Using UPET 0.3.1 with PET-MAD-S 1.6, we computed the formation energy, lattice parameter a and lattice parameter b of 13 crystals of space group P1 that contain tin, and the table reports the results.

```
crystal        formation energy (eV/atom)  a (Å)  b (Å)
Mg4SiGe2SnN8                       -0.841   5.20  5.549
ZnCu2SnSe3S                        -0.507   5.62  5.646
Si2Sn2Se7S                         -0.481   5.92  6.432
SiSn3Se7S                          -0.430   5.95  6.577
CdAg2SnSe2S2                       -0.357   7.06  7.157
Be2SiSnSbAs3                       -0.171   5.58  5.588
Be2SiSnSb2As2                      -0.103   5.69  5.703
Be2SiSnSb3As                       -0.038   5.80  5.813
Hg2GeSnAs3P                        -0.021   5.98  6.006
Si10Ge5Sn                           0.035   6.83  7.889
Hg2GeSnSb3P                         0.059   6.28  6.346
Si3Ge5SnPb                          0.087   5.82  7.084
Hg2GeSnBi3P                         0.127   6.45  6.469
```

Among these crystals, Si10Ge5Sn has the largest lattice parameter b, 7.889 Å, and Mg4SiGe2SnN8 the smallest, 5.549 Å. A larger lattice parameter a is mostly accompanied by a larger lattice parameter b in this set, though not in every case. An example that departs from the trend is Hg2GeSnSb3P. Its lattice parameter a of 6.28 Å lies above the 5.82 Å of Si3Ge5SnPb, yet its lattice parameter b is smaller: 6.346 Å against 7.084 Å. A similar lattice parameter a does not imply a similar lattice parameter b, as Be2SiSnSb3As and Si3Ge5SnPb show: 5.80 Å and 5.82 Å in lattice parameter a, but 5.813 Å and 7.084 Å in lattice parameter b. Averaged over the 3 crystals that contain beryllium, the lattice parameter b is 5.701 Å. For the remaining crystals, the average is 6.516 Å. In the series Hg2GeSnAs3P 6.006 Å, Hg2GeSnSb3P 6.346 Å, Hg2GeSnBi3P 6.469 Å, only one element changes, moving down a group of the periodic table, and the lattice parameter b rises at each step.